### Calculated outward shift of the neighbours and maximum shift of a host atom of point defects in crystals that contain tellurium

The values in the table are not measured but calculated: outward shift of the neighbours and maximum shift of a host atom for 8 point defects in crystals that contain tellurium, obtained with PBE in GPAW 26.7.0.

| crystal | crystal structure | defect | mean outward shift of neighbours (Å) | max. shift of a host atom (Å) |
|---|---|---|---|---|
| Ge2SnTe2Se | P3m1 | Ge vacancy (3-fold site), cell of 23 atoms | -0.007 | 0.37 |
| SrLi3GaTe4 | P-43m | Ga-on-Te antisite, cell of 36 atoms | 0.531 | 0.94 |
| Zn2TeSe | P3m1 | Te vacancy (site 2 of 2), cell of 31 atoms | -0.088 | 1.20 |
| ZnCd2Te3 | P3m1 | Cd vacancy (site 2 of 2), cell of 23 atoms | -0.234 | 0.24 |
| Y2Te2S | – | S-on-Te antisite, sheet, cell of 35 atoms | -0.052 | 0.06 |
| Pb3Te2Se | P-3m1 | Pb-on-Te antisite, cell of 24 atoms | -0.008 | 0.07 |
| GaTe | – | Te-on-Ga antisite (site 3 of 3), sheet, cell of 36 atoms | 0.359 | 0.61 |
| Ge2Sn4Te5Se | P3m1 | Sn vacancy (site 4 of 4), cell of 35 atoms | 0.041 | 0.16 |

In this table, the maximum shift of a host atom and the outward shift of the neighbours show no clear relation.